# The lattice parameter b, lattice parameter a, formation energy and density of crystals of space group Imm2 that contain tellurium from calculation

Each of the 16 crystals of space group Imm2 that contain tellurium in the table has been treated with rev-vdW-DF2 in VASP 6.6.1, and the lattice parameter b, lattice parameter a, formation energy and density given there are the results of these calculations.

```
crystal   b (Å)   a (Å)  formation energy (eV/atom)  density (g/cm³)
Re2Te3Se  27.17  3.3773                        0.09             9.58
Pt3WTe8   25.40  3.7469                       −0.04             9.47
W3MoTe8   28.19  3.5369                       −0.10             9.08
WMoTe3Se  27.78  3.4779                       −0.25             8.47
Hf3WTe8   27.79  3.7757                       −0.48             8.37
WMo3Te8   28.14  3.5349                       −0.21             8.14
WMoTe3S   27.66  3.4417                       −0.32             8.14
TaMo3Te8  27.67  3.5777                       −0.27             8.07
Nb3WTe8   27.67  3.6337                       −0.34             7.80
Mo2Te3Se  27.88  3.4744                       −0.35             7.46
TiMo3Te8  27.53  3.5689                       −0.32             7.37
MoTeSe    27.38  3.4186                       −0.46             7.28
Mo2TeSe3  26.73  3.3607                       −0.56             7.08
Zr3WTe8   27.85  3.7903                       −0.55             7.05
Ti3WTe8   27.37  3.6630                       −0.44             6.99
Sn2Te3Se  23.72  4.1026                       −0.12             6.05
```

The largest lattice parameter b in the table, 28.19 Å, belongs to W3MoTe8, whereas Sn2Te3Se has the smallest, 23.72 Å. Across these crystals, lattice parameter b and density appear to vary independently of one another. In the series Ti3WTe8 27.37 Å, Zr3WTe8 27.85 Å, Hf3WTe8 27.79 Å, one element is replaced at each step by the next member down its group, but the lattice parameter b does not change in one direction throughout.